Computed effective hole mass, formation energy and band gap of selected crystals of space group Fdd2

We calculated the effective hole mass, formation energy and band gap of 10 crystals of space group Fdd2 with PBEsol, using VASP 6.6.1. The results are collected in the table.

```
crystal    hole mass (mₑ)  formation energy (eV/atom)  band gap (eV)
ZnPCN                 1.3                      0.2374          1.551
P2Se5                 0.8                      0.1286          0.457
As2Se5                0.9                      0.0143          1.384
Au2GeS3               0.9                     -0.0974          0.605
Ta2Te2Se9             0.8                     -0.2403          0.352
AlGaInAs3             0.1                     -0.3000          0.494
NaLiH4N2              1.2                     -0.4800          2.181
HfP2S6                1.5                     -0.6972          2.286
Sr3As4                0.9                     -0.9646          0.517
In2O3                 1.0                     -1.5467          0.558
```

On the whole, a larger effective hole mass goes together with a larger band gap in this table. The tendency does not hold for In2O3 and As2Se5. With 1.0 mₑ against 0.9 mₑ, In2O3 has the larger effective hole mass, but with 0.558 eV against 1.384 eV, its band gap is smaller. The mean effective hole mass is 0.6 mₑ for the 3 crystals that contain arsenic and 1.1 mₑ for all others.

It should be remembered that not all of these crystals need be makeable. The calculations do not decide this, and some exist only on paper.